The table we put together listed the defect formation energy and maximum atomic spin moment of 8 point defects in crystals that contain manganese, all calculated with LDA in Quantum ESPRESSO.

\begin{tabular}{lrrrr}
\hline
crystal & crystal structure & defect & defect formation energy (eV) & max. spin moment of an atom (μB) \\
\hline
MnFeCoSi & F-43m & Mn vacancy, cell of 31 atoms & 0.63 & 2.497 \\
MnPd & CsCl type & Pd vacancy, cell of 31 atoms & 1.94 & 3.570 \\
TiMnPd2Sb2 & R3m & Sb vacancy (site 2 of 2), cell of 23 atoms & 3.83 & 3.869 \\
Mn2MoSnO7 & Cm & O vacancy (site 1 of 5), cell of 32 atoms & 2.99 & 3.536 \\
TiMnCo2 & Heusler & Co-on-Mn antisite, cell of 32 atoms & 0.31 & 2.755 \\
MnS & rock salt & Mn vacancy, cell of 31 atoms & -1.76 & 3.157 \\
KLiMnO2 & C2/m & O vacancy (5-fold site), cell of 29 atoms & 5.76 & 3.648 \\
MnFe & CsCl type & Fe-on-Mn antisite, cell of 32 atoms & 0.06 & 2.030 \\
\hline
\end{tabular}

Looking down the defect formation energy column, the O vacancy in KLiMnO2 came out on top with 5.76 eV, while the Mn vacancy in MnS was at the other end with −1.76 eV. There was a rough trend: a larger maximum atomic spin moment tended to come with a higher defect formation energy. An exception we marked was the Mn vacancy in MnS. Its maximum atomic spin moment of 3.157 μB was larger than the 2.497 μB of the Mn vacancy in MnFeCoSi, but its defect formation energy of −1.76 eV came out lower than the 0.63 eV of the Mn vacancy in MnFeCoSi.